Computed with PBEsol (CP2K): density of states near the Fermi level and work function for 10 films with (010) faces. The structures were relaxed with r2SCAN beforehand.

\begin{tabular}{lrrrr}
\hline
crystal & crystal structure & film & DOS within 0.2 eV of the Fermi level (states/eV per atom) & work function (eV) \\
\hline
Ta5NbC3N3(010) & Amm2 & 4.5 Å & 0.972 & 4.632 \\
NbWMo(010) & Fmm2 & 9.0 Å & 0.757 & 4.745 \\
Ta2WMo2(010) & Fmmm & 9.1 Å & 0.732 & 4.923 \\
TiMo3N2(010) & Imm2 & 8.4 Å & 0.609 & 3.687 \\
BaN2(010) & C2/c & 6.5 Å & 0.543 & 1.957 \\
TaNbC2(010) & C2/m & 7.9 Å & 0.484 & 4.071 \\
Ag2Pd3Sn(010) & C2/m & 6.2 Å & 0.458 & 4.642 \\
Lu2AlGaB8(010) & Amm2 & 4.6 Å & 0.390 & 4.090 \\
Hf4NbC3N2(010) & Imm2 & 9.0 Å & 0.235 & 3.284 \\
Pd5PtSi3(010) & Amm2 & 16.7 Å & 0.225 & 4.747 \\
\hline
\end{tabular}

The density of states near the Fermi level says little about the work function here.